**Calculated mean nearest-neighbour distance and surface energy of films with (11-20) faces that contain nitrogen**

For 11 films with (11-20) faces that contain nitrogen I calculated the mean nearest-neighbour distance and surface energy with PET-OMat-S, using UPET 0.3.1, and the following table sets out the results.

| crystal | crystal structure | film | mean nearest-neighbour distance (Å) | surface energy (J/m²) |
|---|---|---|---|---|
| TaMoN2(11-20) | P6_3/mmc | 7.3 Å | 2.103 | 2.4 |
| CrWMo2N4(11-20) | P-3m1 | 4.2 Å | 2.034 | 2.1 |
| Hf2CN(11-20) | R-3m | 4.8 Å | 2.223 | 3.2 |
| ScInN2(11-20) | R-3m | 4.9 Å | 2.205 | 2.1 |
| Ru2N(11-20) | R-3m | 6.8 Å | 2.032 | 1.7 |
| YNbN2(11-20) | P6_3/mmc | 7.9 Å | 2.163 | 2.1 |
| MgAl2N2(11-20) | R-3m | 4.5 Å | 1.890 | 1.8 |
| WMo3N4(11-20) | P-6m2 | 7.1 Å | 2.096 | 2.2 |
| In4As2PN(11-20) | R3m | 10.2 Å | 2.446 | 0.3 |
| Ta2Nb2CN3(11-20) | P3m1 | 6.0 Å | 2.109 | 2.7 |
| TaN(11-20) | WC type | 13.3 Å | 2.181 | 2.6 |

Knowing the mean nearest-neighbour distance of a crystal in this table tells us little about its surface energy. I find the largest mean nearest-neighbour distance for In4As2PN(11-20), at 2.446 Å, and the smallest for MgAl2N2(11-20), at 1.890 Å.